### Films that contain niobium and their calculated density of states near the Fermi level and work function

The table below lists the density of states near the Fermi level and work function of 14 films that contain niobium, all of which were calculated with PBEsol in CP2K. All calculations start from structures that had previously been relaxed with r2SCAN.

```json
[
  {"crystal": "TaNbSe8(100)", "crystal structure": "P422", "film": "5.9 Å", "DOS within 0.2 eV of the Fermi level (states/eV per atom)": 0.364, "work function (eV)": 4.31},
  {"crystal": "NbSiC2(11-20)", "crystal structure": "R3m", "film": "4.8 Å", "DOS within 0.2 eV of the Fermi level (states/eV per atom)": 0.267, "work function (eV)": 4.34},
  {"crystal": "Ta6Nb(100)", "crystal structure": "C2/m", "film": "10.3 Å", "DOS within 0.2 eV of the Fermi level (states/eV per atom)": 1.292, "work function (eV)": 4.32},
  {"crystal": "Hf2NbVN4(010)", "crystal structure": "Cm", "film": "7.8 Å", "DOS within 0.2 eV of the Fermi level (states/eV per atom)": 0.430, "work function (eV)": 3.61},
  {"crystal": "NbNi4P2(001)", "crystal structure": "P4_2/mnm", "film": "7.0 Å", "DOS within 0.2 eV of the Fermi level (states/eV per atom)": 0.794, "work function (eV)": 4.79},
  {"crystal": "NbWMo(010)", "crystal structure": "Fmm2", "film": "11.3 Å", "DOS within 0.2 eV of the Fermi level (states/eV per atom)": 0.750, "work function (eV)": 4.73},
  {"crystal": "NbW2Mo3(100)", "crystal structure": "C2/m", "film": "9.5 Å", "DOS within 0.2 eV of the Fermi level (states/eV per atom)": 0.786, "work function (eV)": 4.25},
  {"crystal": "NbW4(110)", "crystal structure": "I4/mmm", "film": "6.7 Å", "DOS within 0.2 eV of the Fermi level (states/eV per atom)": 0.971, "work function (eV)": 4.97},
  {"crystal": "Nb2Mo3(100)", "crystal structure": "C2/m", "film": "13.0 Å", "DOS within 0.2 eV of the Fermi level (states/eV per atom)": 0.729, "work function (eV)": 4.23},
  {"crystal": "Nb2SbC(11-20)", "crystal structure": "P6_3/mmc", "film": "5.0 Å", "DOS within 0.2 eV of the Fermi level (states/eV per atom)": 0.767, "work function (eV)": 4.24},
  {"crystal": "Ta2NbCN2(010)", "crystal structure": "Amm2", "film": "9.2 Å", "DOS within 0.2 eV of the Fermi level (states/eV per atom)": 0.500, "work function (eV)": 4.68},
  {"crystal": "Nb5W2(100)", "crystal structure": "I4/mmm", "film": "4.8 Å", "DOS within 0.2 eV of the Fermi level (states/eV per atom)": 0.845, "work function (eV)": 3.79},
  {"crystal": "Nb2CN(100)", "crystal structure": "Imm2", "film": "8.9 Å", "DOS within 0.2 eV of the Fermi level (states/eV per atom)": 0.579, "work function (eV)": 4.05},
  {"crystal": "NbSi2(0001)", "crystal structure": "P6_222", "film": "8.8 Å", "DOS within 0.2 eV of the Fermi level (states/eV per atom)": 0.773, "work function (eV)": 4.25}
]
```

The largest work function in the table belongs to NbW4(110) (4.97 eV), and the smallest to Hf2NbVN4(010) (3.61 eV). The work function and the density of states near the Fermi level do not appear to be connected in any clear way for these crystals. NbSiC2(11-20) and Ta6Nb(100) have almost the same work function (4.34 eV and 4.32 eV), yet their density of states near the Fermi level differs clearly, at 0.267 states/eV per atom and 1.292 states/eV per atom.